Table of volume per atom, formation energy and band gap for crystals of space group I-4m2

The following data cover 8 crystals of space group I-4m2. Their volume per atom, formation energy and band gap were calculated with r2SCAN, using VASP 6.6.1.

| crystal | volume per atom (Å³) | formation energy (eV/atom) | band gap (eV) |
|---|---|---|---|
| MgZn2O3 | 11.8 | −2.07 | 1.954 |
| ZrHfSiSnO8 | 12.0 | −3.01 | 4.196 |
| ZrNiRuSi2 | 14.5 | −0.83 | 0.000 |
| TiSi | 15.9 | −0.28 | 0.000 |
| Au4BrN | 19.1 | 0.55 | 0.000 |
| Y2H2C | 21.7 | −0.34 | 0.613 |
| NaTlTe2 | 32.1 | −0.37 | 0.000 |
| PbBiSbTe4 | 35.9 | −0.16 | 0.000 |

The largest volume per atom in the table belongs to PbBiSbTe4, at 35.9 Å³, and the smallest to MgZn2O3, at 11.8 Å³. The formation energies and volumes per atom broadly rise together: crystals with a higher formation energy mostly show a larger volume per atom.

Compare TiSi with NaTlTe2: the formation energy is −0.28 eV/atom for TiSi and −0.37 eV/atom for NaTlTe2, so higher for TiSi, whereas the volume per atom of TiSi, 15.9 Å³, is smaller than that of NaTlTe2, 32.1 Å³. For the 3 crystals that contain silicon, the volume per atom averages 14.1 Å³. The remaining entries average 24.1 Å³.